**Crystals of three elements: Debye temperature, maximum zone-centre phonon frequency without LO shift and band gap**

This covers 14 crystals of three elements. For each one the table gives Debye temperature, maximum zone-centre phonon frequency without LO shift and band gap, calculated with PBE in the unnamed plane-wave code.

```
crystal           elastic Debye temperature (K)  max. phonon at Γ, no LO shift (cm⁻¹)  band gap (eV)
HfPtBi (I4mm)                            172.75                                144.27          0.000
InAuSb2 (P-4m2)                          102.68                                152.60          0.000
InAgSe2 (I-42d)                          174.63                                191.50          0.000
Zn3TeS2 (I-4m2)                          287.24                                290.14          1.069
AlGa4Sb5 (I-4m2)                         253.71                                317.12          0.000
RuMoN2 (R-3m)                            446.03                                472.57          0.000
Mo2P3F3 (Cmmm)                           415.90                                510.37          0.000
Ca2SnO4 (Pbam)                           511.20                                582.19          2.753
V3InN4 (Pm-3m)                           633.74                                642.77          0.000
SrMn2O4 (I4_1/a)                         413.70                                663.72          1.198
CsS2O6 (R-3m)                            518.15                                732.29          0.779
V2In4O7 (P-3m1)                          176.48                                850.60          0.775
Ti2GeO6 (C2)                             295.65                                943.37          3.738
B2PN (P3m1)                             1215.60                                952.85          0.450
```

For Debye temperature, B2PN is at the top with 1215.60 K. InAuSb2 is at the bottom with 102.68 K. If you sort by maximum zone-centre phonon frequency without LO shift, the Debye temperature mostly rises along with it. A higher maximum zone-centre phonon frequency without LO shift tends to mean a higher Debye temperature. V2In4O7 and RuMoN2 go against this. V2In4O7 has the higher maximum zone-centre phonon frequency without LO shift of the two (850.60 cm⁻¹ against 472.57 cm⁻¹), but its Debye temperature is lower: 176.48 K against 446.03 K. PBE usually gives band gaps that are smaller than measured.